## Comparing maximum atomic spin moment, Fermi velocity and degree of spin polarisation near the Fermi level across crystals that contain copper

I calculated the maximum atomic spin moment, Fermi velocity and degree of spin polarisation near the Fermi level of 6 crystals that contain copper with LDA. The program used was VASP 6.6.1. The results are collected in the table. These calculations start from structures that had already been relaxed with PBE.

```
crystal	structure	max. spin moment of an atom (μB)	mean Fermi velocity (×10⁵ m/s)	degree of spin polarisation (%)
NiCu	C2/m	0.2	2.3	33.2
NiCuAgPd	Cm	0.2	2.7	37.1
CoCu3	P-6m2	1.5	3.9	52.1
MnCoCuPd	Pmm2	3.3	2.6	58.1
CoCu	C2/m	1.5	2.8	61.5
CoNi2Cu	F-43m	1.6	1.7	70.9
```

The degree of spin polarisation near the Fermi level ranges from 33.2 % for NiCu to 70.9 % for CoNi2Cu. The columns for degree of spin polarisation near the Fermi level and maximum atomic spin moment show a trend. The maximum atomic spin moment mostly increases as the degree of spin polarisation near the Fermi level increases. One exception can be seen when CoCu is compared with MnCoCuPd. CoCu has the higher degree of spin polarisation near the Fermi level, 61.5 % against 58.1 %. But its maximum atomic spin moment is smaller, 1.5 μB against 3.3 μB.